### Single layers that contain tellurium: work function and mean nearest-neighbour distance

Using VASP with PBEsol, the work function and mean nearest-neighbour distance of 10 single layers that contain tellurium were calculated, and they are listed in the following table.

| crystal | work function (eV) | mean nearest-neighbour distance (Å) |
|---|---|---|
| CoBi2Te4 | 4.16 | 2.8467 |
| HfWTe4 | 4.51 | 2.7647 |
| ZrNbTe2S2 | 4.72 | 2.5949 |
| TiMoTe4 | 4.83 | 2.7303 |
| Hf2PTe2 | 4.91 | 2.6962 |
| VMoTe4 | 4.94 | 2.6641 |
| CrTe2 | 5.07 | 2.6615 |
| Zr2PTe2 | 5.10 | 2.7204 |
| LaLuTe6 | 5.11 | 3.1016 |
| In4Te3S3 | 5.34 | 2.6544 |

For these crystals, knowing the work function says little about the mean nearest-neighbour distance. LaLuTe6 has the largest mean nearest-neighbour distance in the table, 3.1016 Å, and ZrNbTe2S2 has the smallest, 2.5949 Å.